Crystals that contain aluminium: maximum atomic spin moment and formation energy

This table covers 15 crystals that contain aluminium. Listed are maximum atomic spin moment and formation energy, calculated at the PBE+U level with VASP 6.6.1. The mean atomic mass column is derived from the formula and was not calculated.

```
crystal,max. spin moment of an atom (μB),formation energy (eV/atom),mean atomic mass (u)
Cs2Cr2Al2O7 (Imm2),2.0,-2.27,41.21
La3CrAl5O14 (C2),2.1,-3.44,35.98
Li2AlCoF7 (Imma),2.8,-3.15,21.16
CrAlFeO4 (Imma),3.7,-2.54,28.40
CaAlFeO4 (Ccc2),4.2,-2.73,26.70
LiAl3Fe2O8 (R3m),4.3,-2.69,23.40
AlFe2F9 (P-3m1),4.4,-3.07,25.80
Mn2AlO3F (Pnma),4.7,-2.52,29.12
Sr2MnAlF9 (P2_1),4.7,-3.82,32.93
EuAl4Ga4Fe4 (I4/mmm),6.7,-0.28,58.63
EuAl2Ge (Pnma),6.7,-0.41,69.64
GdAl4Ga4Ni4 (I4/mmm),6.9,-0.49,59.91
GdAlGa2 (R-3m),6.9,-0.49,80.92
Gd2Al12Cu (P4/nbm),6.9,-0.21,46.79
GdAlFe (Amm2),7.1,-0.25,80.03
```

Formation energy and maximum atomic spin moment tend to rise together: where formation energy is higher, maximum atomic spin moment is usually larger. The tendency does not hold for Cs2Cr2Al2O7 and Sr2MnAlF9. With formation energy values of -2.27 eV/atom and -3.82 eV/atom, the maximum atomic spin moment of Cs2Cr2Al2O7 is smaller: 2.0 μB against 4.7 μB.

The 3 entries that contain chromium have an average maximum atomic spin moment of 2.6 μB, compared with 5.5 μB for all other entries. Values of maximum atomic spin moment range from 2.0 μB for Cs2Cr2Al2O7 to 7.1 μB for GdAlFe.